## Table of shear modulus and transverse speed of sound for crystals of two elements

This table gives shear modulus and transverse speed of sound for 9 crystals of two elements. They were computed in GPAW 26.7.0 at the SCAN level.

| crystal | structure | shear modulus (GPa) | transverse speed of sound (km/s) |
|---|---|---|---|
| SiC | zinc blende | 200.61 | 7.905 |
| LiH | rock salt | 43.32 | 7.295 |
| SnC | zinc blende | 93.42 | 3.712 |
| GaP | wurtzite | 55.30 | 3.684 |
| InP | wurtzite | 35.08 | 2.716 |
| SnS | rock salt | 33.88 | 2.571 |
| LiBr | rock salt | 19.17 | 2.340 |
| PbS | rock salt | 32.76 | 2.085 |
| LiI | rock salt | 14.34 | 1.876 |

At 7.905 km/s, the transverse speed of sound of SiC is the highest in the table. The lowest is that of LiI, at 1.876 km/s. Where the transverse speed of sound is higher, the shear modulus is mostly higher too. The tendency does not hold for LiH and SnC. Although the transverse speed of sound of LiH, 7.295 km/s, is higher than that of SnC, 3.712 km/s, its shear modulus of 43.32 GPa is lower than the 93.42 GPa of SnC.